### Mean nearest-neighbour distance, band gap, energy above the bulk and ionisation energy across sheets that contain oxygen

We worked through 9 sheets that contain oxygen in SIESTA 5.4.2, computing the mean nearest-neighbour distance, band gap, energy above the bulk and ionisation energy of each with vdW-DF-C09, and the results went into the table below.

```
crystal	form	mean nearest-neighbour distance (Å)	band gap (eV)	energy above the bulk (J/m²)	ionisation energy (eV)
CrClO	2 layers	2.079	0.6	0.319	5.6
SnO	2 layers	2.258	1.0	0.623	4.4
MoO3	single layer	1.778	1.4	0.472	8.4
PtO2	2 layers	2.039	1.5	0.653	7.2
MoSnO5	single layer	1.884	2.3	0.708	8.1
MgPb3O4	2 layers	2.147	2.4	0.416	4.3
ZnMoO4	2 layers	1.847	2.6	0.552	7.8
PbO	single layer	2.348	2.6	0.442	4.4
YIO	2 layers	2.603	3.4	0.337	6.3
```

When we lined up mean nearest-neighbour distance against ionisation energy, the crystals with a larger mean nearest-neighbour distance mostly had a lower ionisation energy, though not in every case. One exception was YIO against MgPb3O4. YIO had the larger mean nearest-neighbour distance (2.603 Å against 2.147 Å), yet its ionisation energy was higher, 6.3 eV against 4.3 eV. The largest mean nearest-neighbour distance in the table belonged to YIO (2.603 Å), and the smallest mean nearest-neighbour distance belonged to MoO3 (1.778 Å).